A table of 8 crystals of space group Fd-3m is given below, with the Young's modulus and bulk modulus of each. These quantities were computed with PET-MAD-S 1.6, and UPET 0.3.1 was used for the calculations.

\begin{tabular}{lrr}
\hline
crystal & Young's modulus (GPa) & bulk modulus (GPa) \\
\hline
ZrNbN2 & 266.9 & 230.0 \\
Zn3O4 & 76.6 & 153.1 \\
Al3Te4 & 60.8 & 53.4 \\
LiGa & 91.3 & 48.4 \\
Ga3Te4 & 36.2 & 45.9 \\
LiCd & 42.2 & 41.5 \\
In3Te4 & 29.2 & 39.7 \\
SnSe2 & 56.6 & 39.2 \\
\hline
\end{tabular}

Of all crystals in the table, ZrNbN2 has the highest bulk modulus, 230.0 GPa, while SnSe2 has the lowest bulk modulus, 39.2 GPa. As a rule, crystals with a higher bulk modulus are seen to have a higher Young's modulus as well, although there are exceptions. Not all crystals follow the trend, as Ga3Te4 and SnSe2 show. The bulk modulus is higher for Ga3Te4 (45.9 GPa versus 39.2 GPa), but the Young's modulus of Ga3Te4, 36.2 GPa, is lower than that of SnSe2, 56.6 GPa. A single element is replaced by the next one down its group in the series Al3Te4 53.4 GPa, Ga3Te4 45.9 GPa, In3Te4 39.7 GPa. At each step, the bulk modulus falls.